For 18 crystals of four elements, the degree of spin polarisation near the Fermi level and density of states near the Fermi level were computed at the PBEsol level in GPAW and are listed here.

```
crystal               degree of spin polarisation (%)  DOS within 0.2 eV of the Fermi level (states/eV per atom)
Fe2Co5Ni2Si (P4/mmm)                               53                                                       1.09
Fe5Co3NiPt (Amm2)                                  30                                                       1.07
FeCo2Ni4Pt (P-4m2)                                 62                                                       1.06
TiAl3Co3W (P-4m2)                                  24                                                       0.99
NbV2MoS6 (R3)                                      17                                                       0.67
Y2Co2S3O3 (P-4m2)                                  32                                                       0.64
LaVSO2 (P4/mmm)                                    29                                                       0.55
Lu2TiAlO6 (I4/m)                                   91                                                       0.51
ScRuBi2O6 (R3)                                     91                                                       0.43
Sr2MgOsO6 (Fm-3m)                                  48                                                       0.43
MnAl2ReSi2 (P-4m2)                                  9                                                       0.42
V2AuBiO6 (Pmm2)                                    47                                                       0.40
LaInNi2O6 (R3)                                     16                                                       0.38
ZrHfCrN3 (I4mm)                                     6                                                       0.35
HfRuPb2O6 (I4/m)                                   85                                                       0.30
AlFeSb2O6 (C2/m)                                   63                                                       0.29
VMn2FeO6 (P4/mmm)                                  57                                                       0.29
Sr2CrWO6 (Fm-3m)                                  100                                                       0.15
```

Across the table, the density of states near the Fermi level gave no clear indication of the degree of spin polarisation near the Fermi level. Taking only the 5 crystals that contain cobalt gave a mean density of states near the Fermi level of 0.97 states/eV per atom. The other crystals averaged 0.40 states/eV per atom. At the top of the range for density of states near the Fermi level was Fe2Co5Ni2Si with 1.09 states/eV per atom. At the bottom was Sr2CrWO6 with 0.15 states/eV per atom.